**Computed maximum zone-centre phonon frequency without LO shift and density for crystals of space group Pmm2**

Below are the calculated maximum zone-centre phonon frequency without LO shift and density of 10 crystals of space group Pmm2. All values come from PET-MAD-S 1.6 calculations in UPET.

\begin{tabular}{lrr}
\hline
crystal & max. phonon at Γ, no LO shift (cm⁻¹) & density (g/cm³) \\
\hline
GaAg6Sn & 158.0 & 9.674 \\
SiGe2Sn & 358.4 & 4.836 \\
MoTeSe6 & 402.2 & 4.303 \\
LaPt2GePb & 221.6 & 12.316 \\
AlGaSbAs & 345.7 & 4.699 \\
ZrWS2 & 389.6 & 8.843 \\
In3Au & 130.7 & 9.501 \\
InAg3 & 157.3 & 9.840 \\
Ti3WSi4 & 428.9 & 6.239 \\
MgZr2PbS6 & 424.3 & 3.592 \\
\hline
\end{tabular}

Among these crystals, the density is highest for LaPt2GePb, at 12.316 g/cm³, and lowest for MgZr2PbS6, at 3.592 g/cm³. As a tendency, the maximum zone-centre phonon frequency without LO shift is lower for the crystals with a higher density. LaPt2GePb does not follow this tendency: its density is higher than that of In3Au (12.316 g/cm³ compared with 9.501 g/cm³), yet its maximum zone-centre phonon frequency without LO shift is higher (221.6 cm⁻¹ compared with 130.7 cm⁻¹).